Listed below are 11 crystals that contain aluminium, each with its mean nearest-neighbour distance and effective hole mass as calculated with HSE06 in the unnamed code.

| crystal | mean nearest-neighbour distance (Å) | hole mass (mₑ) |
|---|---|---|
| LaLuAl2O6 (P4/mmm) | 2.0086 | 0.781 |
| La3LuAl4O12 (Im-3m) | 2.0273 | 0.809 |
| Al4GaN5 (R-3m) | 2.0276 | 0.953 |
| AlGaCu2SeS3 (P1) | 2.3007 | 0.550 |
| ScAlCu2SeS3 (P1) | 2.3198 | 1.376 |
| Al2AgAuS4 (P3m1) | 2.3915 | 0.746 |
| ZnAl2SiAs4 (I-42m) | 2.4012 | 0.269 |
| Al6SbAs4P (P3m1) | 2.4600 | 0.291 |
| Al3AgAs2Se2 (P-4m2) | 2.4672 | 0.389 |
| Al5Sb3P2 (R3m) | 2.4896 | 0.253 |
| Zn2AlAgTe4 (I-42m) | 2.6582 | 0.312 |

With 2.6582 Å, Zn2AlAgTe4 has the largest mean nearest-neighbour distance in the table, and LaLuAl2O6 has the smallest, at 2.0086 Å. Broadly, the effective hole mass and the mean nearest-neighbour distance move in opposite directions, with some exceptions. An exception appears with ScAlCu2SeS3 and LaLuAl2O6. Although ScAlCu2SeS3 has the larger effective hole mass (1.376 mₑ against 0.781 mₑ), its mean nearest-neighbour distance of 2.3198 Å is larger than the 2.0086 Å of LaLuAl2O6.